## Crystals that contain nickel: density, formation energy and mean nearest-neighbour distance

We have now calculated the density, formation energy and mean nearest-neighbour distance for 12 crystals that contain nickel, using PBE in VASP 6.6.1, and the results are collected in the table. We did not calculate the mean atomic mass. It is simply worked out from the formula.

| crystal | structure | mean atomic mass (u) | density (g/cm³) | formation energy (eV/atom) | mean nearest-neighbour distance (Å) |
|---|---|---|---|---|---|
| NiCuAg4Sn2 | Pm | 98.9 | 9.4 | 0.0412 | 2.80 |
| In4Ni6AgPd | Pmm2 | 85.5 | 8.4 | −0.0232 | 2.57 |
| Fe2CoNi2 | I4/mmm | 57.6 | 8.4 | −0.0265 | 2.43 |
| NiSe | NiAs type | 68.8 | 7.4 | −0.2431 | 2.50 |
| HfCoNi | Imma | 98.7 | 12.1 | −0.4146 | 2.56 |
| CoNi7Si4 | P-3m1 | 48.5 | 7.3 | −0.4896 | 2.33 |
| Ni3PdSi2 | P-3m1 | 56.4 | 7.9 | −0.4976 | 2.39 |
| Zr4Ni7Ge6 | Im-3m | 71.3 | 8.0 | −0.6281 | 2.55 |
| Ni2PdPtIr4Si8 | Cm | 88.3 | 10.3 | −0.6364 | 2.39 |
| LaNi2Ge2 | I4/mmm | 80.3 | 7.6 | −0.6942 | 2.57 |
| LaNiSi2 | Cmcm | 63.4 | 5.8 | −0.8182 | 2.55 |
| Mn2Co4NiPdO8 | C2/m | 39.9 | 6.4 | −0.9433 | 1.90 |

On the whole, the density follows the mean atomic mass upward, although some crystals may not fit the trend. A case that breaks the pattern is LaNi2Ge2 next to Fe2CoNi2. Its mean atomic mass is higher, 80.3 u compared with 57.6 u, and still its density is lower, 7.6 g/cm³ compared with 8.4 g/cm³. The lower density of LaNi2Ge2 comes entirely from how much space its atoms need. Its volume per atom is 17.64 Å³, against 11.39 Å³ for Fe2CoNi2, which outweighs the heavier atoms of LaNi2Ge2. The density ranges from 5.8 g/cm³ for LaNiSi2 up to 12.1 g/cm³ for HfCoNi. Compare NiCuAg4Sn2 and HfCoNi. Their mean atomic mass values, 98.9 u and 98.7 u, are nearly equal, whereas their density values, 9.4 g/cm³ and 12.1 g/cm³, are clearly apart. These calculations don't settle whether each crystal can be made. A few of them exist only on paper so far.